The table lists effective hole mass and band gap for 6 crystals of three elements, all calculated with r2SCAN+rVV10 in VASP 6.6.1. All structures come from an earlier relaxation with r2SCAN, a different method.

| crystal | structure | hole mass (mₑ) | band gap (eV) |
|---|---|---|---|
| Nb2Pd3S8 | Pbam | 0.77 | 0.80 |
| NaInSe2 | I-42d | 0.55 | 1.91 |
| MgZnSe2 | R3m | 0.37 | 2.19 |
| MgInBr3 | Pnma | 0.95 | 2.23 |
| ThTi2O6 | C2/c | 2.35 | 3.68 |
| CaZrO3 | P4mm | 1.61 | 3.99 |

With 3.99 eV, CaZrO3 has the largest band gap in the table, while Nb2Pd3S8 has the smallest, 0.80 eV. The effective hole mass and the band gap tend to rise together: a crystal whose effective hole mass is larger usually has a larger band gap. Against the trend, the band gap of Nb2Pd3S8 (0.80 eV) is smaller than that of MgZnSe2 (2.19 eV), even though the effective hole mass of Nb2Pd3S8 is larger, 0.77 mₑ against 0.37 mₑ.